The table below lists the elastic constant C33 and Young's modulus of 15 crystals of space group R-3 that contain oxygen, all calculated with PET-OMat-S in UPET.

| crystal | C33 (GPa) | Young's modulus (GPa) |
|---|---|---|
| FeAgC2O6 | 87.0 | 82.3 |
| HfZnO3 | 205.8 | 82.5 |
| LiNbO3 | 109.5 | 82.9 |
| LiAlC2O6 | 117.4 | 119.6 |
| MnFeC2O6 | 128.9 | 122.5 |
| HfPdO3 | 167.7 | 126.3 |
| CaPtB2O6 | 124.0 | 126.7 |
| HfCoO3 | 196.9 | 157.1 |
| La2MnCoO6 | 241.4 | 161.3 |
| AlFeBi2O6 | 212.1 | 182.8 |
| La2AlFeO6 | 219.2 | 188.2 |
| Sc2AlFeO6 | 242.6 | 217.2 |
| MgGeO3 | 266.7 | 229.2 |
| Li2MoGeO6 | 275.5 | 252.5 |
| MgSiO3 | 336.0 | 293.4 |

In most of the table, the Young's modulus grows with the elastic constant C33, so that a higher elastic constant C33 tends to come with a higher Young's modulus. One exception: HfZnO3 has a higher elastic constant C33 than CaPtB2O6 (205.8 GPa against 124.0 GPa), while its Young's modulus is lower (82.5 GPa against 126.7 GPa).